The table below gives the density of states near the Fermi level and defect formation energy of 16 zirconium vacancies, as calculated with PBEsol in SIESTA.

| crystal | crystal structure | defect | DOS within 0.4 eV of the Fermi level (states/eV per atom) | defect formation energy (eV) |
|---|---|---|---|---|
| Zr3CN2 | P-3m1 | Zr vacancy (next to 3 C and 3 N), cell of 23 atoms | 0.18 | 5.95 |
| Zr5HfN6 | C2/m | Zr vacancy (site 2 of 3), cell of 23 atoms | 0.25 | 3.45 |
| ZrHfC2 | Pmmn | Zr vacancy, cell of 31 atoms | 0.25 | 9.44 |
| ZrP2 | Pnma | Zr vacancy, cell of 23 atoms | 0.27 | 1.85 |
| ZrMoN2 | P-6m2 | Zr vacancy, cell of 35 atoms | 0.29 | 1.69 |
| ZrAl3 | I4/mmm | Zr vacancy, cell of 31 atoms | 0.31 | 2.97 |
| ZrN | rock salt | Zr vacancy, cell of 31 atoms | 0.31 | -0.56 |
| Zr6C5N | P-3m1 | Zr vacancy (site 3 of 3), cell of 35 atoms | 0.32 | 9.90 |
| Zr2As3Se | P4mm | Zr vacancy (next to 8 As and 1 Se), cell of 23 atoms | 0.32 | 4.36 |
| ZrTi2N3 | P-3m1 | Zr vacancy, cell of 23 atoms | 0.35 | 3.26 |
| ZrCuSi2 | P4/nmm | Zr vacancy, cell of 31 atoms | 0.38 | 4.96 |
| ZrTe | WC type | Zr vacancy, cell of 35 atoms | 0.43 | 0.26 |
| Zr2Hf2N3 | R3m | Zr vacancy (site 2 of 2), cell of 27 atoms | 0.45 | 4.22 |
| ZrTiH2 | Pmmm | Zr vacancy, cell of 31 atoms | 0.61 | 2.50 |
| ZrMo2 | I4_1/amd | Zr vacancy, −0.8% biaxial strain in the (001) plane, cell of 23 atoms | 0.86 | 5.37 |
| ScZrCu2 | P4/mmm | Zr vacancy, cell of 31 atoms | 0.96 | 2.35 |

The highest density of states near the Fermi level in the table is found for the Zr vacancy in ScZrCu2 (0.96 states/eV per atom), and the lowest for the Zr vacancy in Zr3CN2 (0.18 states/eV per atom). In this table, the defect formation energy does not follow the density of states near the Fermi level in any clear way. For the 3 crystals that contain carbon, the mean density of states near the Fermi level is 0.25 states/eV per atom. For the remaining ones, it is 0.45 states/eV per atom. Only neutral defects were considered, and their energies were obtained for atoms exchanged with the pure elements.